# Calculated density and mean nearest-neighbour distance for crystals that contain tellurium

We start from a table of 9 crystals that contain tellurium. The columns give the density and mean nearest-neighbour distance, which were obtained from PBEsol calculations run in the unnamed code.

| crystal | structure | density (g/cm³) | mean nearest-neighbour distance (Å) |
|---|---|---|---|
| MgCd5Te6 | P3m1 | 5.5 | 2.8047 |
| In2SnTe | I-42d | 5.5 | 2.8224 |
| GaCdSbTe | R3m | 5.7 | 2.6939 |
| CdAg2SnTe3S | Cm | 5.9 | 2.5873 |
| BeCu3Te4 | P-43m | 6.2 | 2.4402 |
| GaIn3Te4 | I422 | 6.5 | 2.9855 |
| GeBi2Te2Se2 | Imm2 | 7.1 | 2.7634 |
| MnCuTe2 | P4/mmm | 7.5 | 2.7404 |
| CdHg4Te4Se | R3m | 7.5 | 2.7660 |

Comparing density with mean nearest-neighbour distance, we find no clear relation between the two in this table.